We report maximum shift of a host atom, outward shift of the neighbours and density of states near the Fermi level of 6 point defects in crystals that contain oxygen, all computed with PBE+D3(BJ) using VASP.

| crystal | crystal structure | defect | max. shift of a host atom (Å) | mean outward shift of neighbours (Å) | DOS within 0.4 eV of the Fermi level (states/eV per atom) |
|---|---|---|---|---|---|
| Sr2CuBr2O2 | I4/mmm | Cu vacancy, cell of 34 atoms | 0.192 | 0.19 | 0.166 |
| CuSn3O4 | P4mm | Cu vacancy, cell of 31 atoms | 0.191 | 0.05 | 0.229 |
| PtIrO4 | P-3m1 | O vacancy (next to 3 Ir), cell of 23 atoms | 0.143 | −0.14 | 0.347 |
| CuSnO2 | P4mm | Sn-on-Cu antisite, cell of 32 atoms | 0.262 | 0.00 | 0.343 |
| SnO | P4/nmm | O vacancy, cell of 31 atoms | 0.048 | −0.05 | 0.056 |
| Nb2PdS3O3 | Cm | O vacancy (site 2 of 3), cell of 26 atoms | 0.290 | −0.02 | 0.161 |

Sorting by outward shift of the neighbours reveals no consistent pattern in the density of states near the Fermi level.